### Crystals of space group R3: densities

Using SevenNet with SevenNet-l3i5, the densities were calculated for 14 crystals of space group R3. The table shows the results. One column is not a calculated result: the mean atomic mass, which is fixed by the formula.

| crystal | mean atomic mass (u) | density (g/cm³) |
|---|---|---|
| FePt3Si4 | 94 | 11.288 |
| Ni3IrSi3Ge | 66 | 8.618 |
| ScInBi2O6 | 67 | 7.745 |
| MgHf2ZnO6 | 54 | 7.613 |
| Co3PdSi3Ge | 55 | 7.533 |
| LaScFeBiO6 | 54 | 6.812 |
| Co3NiSi4 | 43 | 6.575 |
| Sc2TiBiO6 | 44 | 5.842 |
| MnFeSb2O6 | 45 | 5.654 |
| Al2GaInO6 | 33 | 5.499 |
| Ti2MnCdO6 | 36 | 5.090 |
| SrCaScRuO6 | 37 | 4.811 |
| Ga8AsP7 | 53 | 4.529 |
| ScTiAl2O6 | 24 | 4.091 |

For the density, the extremes are FePt3Si4 at 11.288 g/cm³ and ScTiAl2O6 at 4.091 g/cm³. A higher density mostly goes with a higher mean atomic mass in this table. Co3NiSi4 goes against this tendency. Its density is higher than that of Ga8AsP7 (6.575 g/cm³ against 4.529 g/cm³), yet its mean atomic mass, 43 u, is lower than the 53 u of Ga8AsP7. For Ga8AsP7, the mean atomic mass is higher than for Co3NiSi4, yet the density is lower. This comes from the room each atom takes up, 19.47 Å³ against 10.98 Å³. With density equal to mean atomic mass over volume per atom, the volume wins.